Maximum zone-centre phonon frequency without LO shift, lattice parameter a and minimum optical phonon frequency across crystals of space group Fm-3m that contain iodine

Here we report the maximum zone-centre phonon frequency without LO shift, lattice parameter a and minimum optical phonon frequency for 6 crystals of space group Fm-3m that contain iodine, all calculated with PBEsol using GPAW.

| crystal | max. phonon at Γ, no LO shift (cm⁻¹) | a (Å) | min. optical phonon at Γ (cm⁻¹) |
|---|---|---|---|
| RbLi2BiI6 | 129.88 | 12.74 | −146.7 |
| RbNa2BiI6 | 128.68 | 12.76 | −77.0 |
| RbTl2BiI6 | 134.43 | 12.66 | −40.1 |
| Cs2TeI6 | 162.69 | 11.61 | 12.2 |
| Cs2GeI6 | 163.03 | 11.33 | 22.1 |
| Cs2PdI6 | 201.79 | 11.19 | 30.9 |

Cs2PdI6 shows the smallest lattice parameter a (11.19 Å), while RbNa2BiI6 shows the largest (12.76 Å). The order by lattice parameter a is the exact reverse of the order by maximum zone-centre phonon frequency without LO shift.

A negative value in the phonon table marks an imaginary frequency, and an imaginary frequency shows that the structure is not stable in this form.